For 6 crystals that contain arsenic, the elastic constant C33 and minimum optical phonon frequency were calculated in SevenNet with SevenNet-0. The results are tabulated here. Unlike the other columns, the mean atomic mass follows directly from the formula.

```
crystal,structure,C33 (GPa),min. optical phonon at Γ (cm⁻¹),mean atomic mass (u)
Zr10Al3As3,P-62m,130.2,53.12,76.12
SrMnNiAs2,I-4m2,56.5,68.02,70.22
Na6BiAs,P-6m2,33.5,39.95,52.73
Al4SbAs2P,P3m1,124.9,43.14,51.31
Mg6As3P,R-3m,104.8,46.68,40.16
CuAsF4,R-3m,117.3,-262.13,35.74
```

Where the mean atomic mass is higher, the minimum optical phonon frequency is usually higher too. Na6BiAs has a higher mean atomic mass than Mg6As3P (52.73 u against 40.16 u). Its minimum optical phonon frequency is nevertheless lower: 39.95 cm⁻¹ against 46.68 cm⁻¹. Range of the minimum optical phonon frequency: from -262.13 cm⁻¹ for CuAsF4 to 68.02 cm⁻¹ for SrMnNiAs2. Where the phonon table gives a negative frequency, the frequency is imaginary, and the structure is not stable in the form computed.